Below are calculated values of elastic constant C44, bulk modulus and formation energy for 12 crystals of three elements. The calculations used MACE-MPA-0 in MACE 0.3.16.

```
crystal    structure  C44 (GPa)  bulk modulus (GPa)  formation energy (eV/atom)
MgZn4O5        I-4m2         67              126.93                     -1.8050
VMn2Tl       Heusler         77              107.45                      0.2788
Ta3W3C4         P3m1         82              321.72                     -0.2565
Sn2Sb2O7       Fd-3m         69              149.36                     -1.5307
MnAl2Ag       P4/mmm         48              110.85                     -0.1775
Pt3Ir5Si4       P3m1        102              192.70                     -0.4541
Cs5AuSb2        R-3m          3               14.70                     -0.4511
Sc3In2N5        R-3m         88              174.68                     -1.0454
TaMo5N6         P3m1         14              215.97                     -0.3145
Al2RhRu      Heusler        131              212.32                     -0.9256
Ti3AlCu4       Im-3m         76              114.97                     -0.0819
ZrCo6Si6      P6/mmm         91              202.48                     -0.5763
```

The formation energy ranges from -1.8050 eV/atom for MgZn4O5 to 0.2788 eV/atom for VMn2Tl. These data show no clear trend of bulk modulus with formation energy. Pt3Ir5Si4 and Cs5AuSb2 match closely in formation energy (-0.4541 eV/atom, -0.4511 eV/atom). Their bulk modulus values of 192.70 GPa and 14.70 GPa do not.